The following table gives the effective electron mass, elastic constant C11 and lattice parameter a of 7 crystals of space group R-3 that contain oxygen. The values are results of PBE calculations carried out in the unnamed plane-wave code.

```
crystal    electron mass (mₑ)  C11 (GPa)  a (Å)
Sc3InO6                 0.545     289.27   5.41
Li2TaVO6                0.639     270.82   5.08
Na2TaAsO6               0.443     308.59   5.36
Al3InO6                 0.346     378.19   5.00
GaInO3                  0.168     295.76   5.30
KSbO3                   0.451     159.45   5.48
LiBiO3                  0.369     153.87   5.53
```

No crystal in the table exceeds LiBiO3 in lattice parameter a (5.53 Å), and none falls below Al3InO6 (5.00 Å). The elastic constant C11 and the lattice parameter a broadly run against each other: crystals whose elastic constant C11 is higher mostly have a smaller lattice parameter a. An exception is Na2TaAsO6: its elastic constant C11 is higher than that of Li2TaVO6 (308.59 GPa against 270.82 GPa), yet its lattice parameter a is larger (5.36 Å against 5.08 Å).